For 17 chromium-doped crystals, we collect here the maximum atomic spin moment, gap between filled and empty levels and change in volume per atom as obtained from r2SCAN+rVV10 calculations carried out in the unnamed code.

```
crystal,crystal structure,defect,max. spin moment of an atom (μB),gap between filled and empty levels (eV),change in volume (%)
ZnS,P6_3mc,"Cr-doped, cell of 36 atoms",3.450,0.000,0.476
GaN,zinc blende,"Cr-doped, cell of 54 atoms",2.420,0.000,0.205
InSe,R3m,"Cr-doped, cell of 28 atoms",4.122,0.000,-3.687
CuInS2,I-42d,"Cr-doped, cell of 40 atoms",3.835,0.000,1.094
ZnTe,zinc blende,"Cr-doped, cell of 32 atoms",3.823,0.000,0.486
GaCuSe2,I-42d,"Cr-doped, cell of 32 atoms",3.946,0.000,1.417
MnSnO3,R-3,"Cr-doped, cell of 40 atoms",4.142,0.000,-2.367
Sb2Te3,R-3m,"Cr-doped, cell of 35 atoms",3.309,0.216,-1.305
WMoTe4,Cm,"Cr-doped, cell of 36 atoms",2.406,0.431,0.069
ZnSnP2,I-42d,"Cr-doped, cell of 32 atoms",2.327,0.447,-1.889
MnGa2Se4,I-4,"Cr-doped, cell of 35 atoms",4.422,0.565,0.265
Ca2VO3,C2/m,"Cr-doped, cell of 48 atoms",3.311,1.073,0.290
MgO,rock salt,"Cr-doped, cell of 54 atoms",3.312,1.129,0.588
Ta2O5,Cmmm,"Cr-doped, cell of 28 atoms",0.944,1.191,-1.909
SiC,P6_3mc,"Cr-doped, cell of 48 atoms",1.823,1.393,0.589
CaF2,fluorite,"Cr-doped, cell of 24 atoms",3.443,1.514,-1.254
BiFeO3,R3c,"Cr-doped, cell of 40 atoms",3.873,1.710,-2.399
```

Within this table, the gap between filled and empty levels and the change in volume per atom show no clear relation to each other. Of all entries, Cr-doped GaCuSe2 shows the largest change in volume per atom and Cr-doped InSe the smallest. Averaged over the 3 crystals that contain gallium, the change in volume per atom is 0.629 %, while the remaining crystals average -0.801 %.